For each of 11 crystals of three elements, we calculated the maximum zone-centre phonon frequency without LO shift, minimum optical phonon frequency and formation energy with MACE-MPA-0, using MACE.

| crystal | max. phonon at Γ, no LO shift (cm⁻¹) | min. optical phonon at Γ (cm⁻¹) | formation energy (eV/atom) |
|---|---|---|---|
| CaTeO4 (P6_222) | 795.12 | -37.84 | -1.829 |
| BaPt3O6 (Cmmm) | 583.56 | 69.62 | -1.065 |
| Ce2HfO6 (Immm) | 567.84 | 63.18 | -3.602 |
| InAuO2 (R-3m) | 531.90 | 84.87 | -1.113 |
| TaW5N6 (P3m1) | 502.24 | 32.19 | -0.253 |
| Al4NiCu2 (R3m) | 323.68 | 63.62 | -0.052 |
| Na3InS2 (Pmmm) | 306.67 | -44.13 | -0.627 |
| MnAsS (Pnma) | 290.69 | 39.36 | -0.258 |
| MgCdTe2 (R3m) | 229.82 | 30.82 | -0.692 |
| MnInCo2 (Heusler) | 221.00 | 188.25 | 0.054 |
| Sb4Te5Se (Cm) | 174.49 | 35.49 | -0.176 |

MnInCo2 has the highest formation energy in the set, at 0.054 eV/atom, while the lowest formation energy belongs to Ce2HfO6, at -3.602 eV/atom. Crystals with a higher formation energy tend to have a lower maximum zone-centre phonon frequency without LO shift, though not without exceptions. The trend has exceptions. TaW5N6 has a higher formation energy than MgCdTe2 (-0.253 eV/atom against -0.692 eV/atom), yet its maximum zone-centre phonon frequency without LO shift, 502.24 cm⁻¹, is higher than that of MgCdTe2, 229.82 cm⁻¹. The tendency fails for Al4NiCu2 and MnAsS as well. Although Al4NiCu2 is the one with the higher formation energy, at -0.052 eV/atom versus -0.258 eV/atom, its maximum zone-centre phonon frequency without LO shift of 323.68 cm⁻¹ is higher than the 290.69 cm⁻¹ of MnAsS. If we split the table into crystals that contain oxygen and those that do not, the 4 in the first group have a mean formation energy of -1.902 eV/atom and the rest a mean of -0.286 eV/atom. The phonon frequencies below include negative numbers. These are the usual way of writing imaginary frequencies, and their presence means that this form of the structure is not stable.